Values for mean nearest-neighbour distance and band gap of 14 crystals that contain oxygen come from PBEsol calculations run in VASP 6.6.1.

```
crystal	mean nearest-neighbour distance (Å)	band gap (eV)
Ba2TiNbO6 (P-3m1)	2.1895	0.000
MgCd2CuO4 (R3m)	2.0161	0.000
EuSnSO2 (P4/mmm)	2.3119	0.000
NbVO4 (P2_1/m)	1.8588	0.000
HgGeH2O4 (Pmc2_1)	1.4111	0.413
InCuW2O8 (C2/c)	1.8994	0.699
VInO4 (P-42_1m)	1.8671	0.831
SrNbNO2 (P4mm)	2.0587	1.035
SrMgTi2O6 (Fm-3m)	2.0851	1.909
YScIn2O6 (P-3m1)	2.1258	2.019
BaSrHfSnO6 (P4_2/mmc)	2.2241	3.465
Y3TaO7 (C222_1)	2.0885	3.501
Lu2ScNbO7 (Cm)	1.9565	4.006
Hf3SiO8 (I-42m)	1.8787	4.539
```

- In this set, the band gap shows no clear trend with the mean nearest-neighbour distance.
- The largest mean nearest-neighbour distance belongs to EuSnSO2 (2.3119 Å) and the smallest to HgGeH2O4 (1.4111 Å).
- The mean nearest-neighbour distance of VInO4 and Hf3SiO8 is nearly the same, 1.8671 Å vs 1.8787 Å, while the band gap is 0.831 eV vs 4.539 eV.

The band gaps here are from PBEsol, which typically gives values smaller than measured.